# The lattice parameter b and transverse speed of sound of crystals of space group P2_1 that contain germanium

The table below holds the lattice parameter b and transverse speed of sound of 8 crystals of space group P2_1 that contain germanium, obtained from PET-MAD-S 1.6 calculations performed in UPET.

```
crystal   b (Å)  transverse speed of sound (km/s)
Pd2SiGe    4.73                              1.52
PdRuSiGe   4.75                              2.84
Ru2SiGe    4.79                              2.75
SiGe5      5.92                              2.92
KAgGeS3    6.05                              1.45
Ge5Pb      6.19                              2.03
LiAgGeS3   6.31                              2.04
GePb3C2    6.66                              1.96
```

The data give no clear link between the transverse speed of sound and the lattice parameter b.